Change in volume per atom and distance to the site's neighbours of point defects in crystals that contain tungsten

Below, 10 point defects in crystals that contain tungsten are listed together with their change in volume per atom and distance to the site's neighbours. All values were computed in UPET with PET-OMat-S.

| crystal | crystal structure | defect | change in volume (%) | mean distance to neighbours (Å) |
|---|---|---|---|---|
| Ti3Al2W3C4 | P-3m1 | 11.1% Hf | 1.0 | 2.2255 |
| NiWSi | Amm2 | 25% Au | 7.0 | 2.4530 |
| TaWAs2 | Pmm2 | 25% Nb | 0.1 | 2.6146 |
| WMoC2 | Pmm2 | 12.5% Nb | 0.7 | 2.2459 |
| WMoN2 | Pmm2 | Zr-doped, cell of 32 atoms | 1.0 | 2.2560 |
| W3MoO12 | Pmm2 | Ta-doped, cell of 32 atoms | 0.6 | 1.9649 |
| WO3 | P6/mmm | 11.1% Cu | -0.3 | 1.9479 |
| ReWO6 | Pmma | 4.17% As | 1.3 | 2.0916 |
| TaW | Cmmm | 12.5% Mo | -0.1 | 2.8037 |
| ZnWO4 | P2/c | Cd-doped, cell of 24 atoms | 3.7 | 2.2665 |

Neither a rising nor a falling trend of the distance to the site's neighbours with the change in volume per atom can be identified in these data. Separating the 4 crystals that contain oxygen from the others gives mean distances to the site's neighbours of 2.0677 Å and 2.4331 Å, respectively.